**Point defects in crystals that contain tungsten: calculated distance to the site's neighbours, change in volume per atom and density of states near the Fermi level**

Using the unnamed code with r2SCAN, we obtained the distance to the site's neighbours, change in volume per atom and density of states near the Fermi level of 12 point defects in crystals that contain tungsten, listed below.

| crystal | crystal structure | defect | mean distance to neighbours (Å) | change in volume (%) | DOS within 0.4 eV of the Fermi level (states/eV per atom) |
|---|---|---|---|---|---|
| W3MoSi8 | Cmmm | Ga-doped, cell of 36 atoms | 2.641 | 0.45 | 0.136 |
| WSiGe | Cmmm | 8.33% Sn | 2.735 | 1.37 | 0.160 |
| HfNbW2C3 | R3m | Ti-doped, cell of 28 atoms | 2.153 | -0.35 | 0.258 |
| Hf3W3C5 | Cm | 20% B | 2.256 | 2.07 | 0.274 |
| Ti3WC4 | R-3m | Ta-doped, cell of 32 atoms | 2.183 | 0.63 | 0.280 |
| WP2 | C2/m | As-doped, cell of 36 atoms | 2.678 | 0.64 | 0.296 |
| WMo7N8 | Pmm2 | 6.25% P | 2.308 | 3.02 | 0.404 |
| HfWO4 | P-1 | 16.7% Nb | 2.097 | 0.37 | 0.443 |
| W4MoN5 | Amm2 | 12.5% Zr | 2.232 | 1.68 | 0.469 |
| W6MoN7 | P-6m2 | 14.3% Cl | 2.693 | 9.29 | 0.469 |
| TaW2 | Fmmm | 4.17% Nb, −1.2% biaxial strain in the (001) plane | 2.959 | 0.29 | 0.497 |
| WMo5 | P2/m | 16.7% Ta | 2.755 | 0.28 | 0.552 |

No clear trend links the change in volume per atom to the distance to the site's neighbours within this table.